Crystals that contain arsenic: band gaps

The band gaps in this table come from PBE+D3 calculations in GPAW and cover 8 crystals that contain arsenic. Structure relaxation was done earlier with PBEsol, and I kept those structures here. Mean atomic masses are not from the calculations but from the formulas.

| crystal | mean atomic mass (u) | band gap (eV) |
|---|---|---|
| GaIn3As2P2 (Pm) | 78 | 0.0 |
| InAs (zinc blende) | 95 | 0.0 |
| In4AsP3 (P3m1) | 78 | 0.4 |
| GaAs (zinc blende) | 72 | 0.5 |
| GaIn2AsP2 (Cc) | 73 | 0.7 |
| Ga5InAs2P4 (P1) | 61 | 1.0 |
| AlAs (zinc blende) | 51 | 1.5 |
| BaNaCeAsO6 (F-43m) | 47 | 1.8 |

Crystals with a higher mean atomic mass mostly have a smaller band gap, though not in every case. One exception is GaIn2AsP2: its mean atomic mass is higher than that of GaAs (73 u against 72 u), yet its band gap is larger (0.7 eV against 0.5 eV). PBE+D3 usually underestimates band gaps relative to measurement.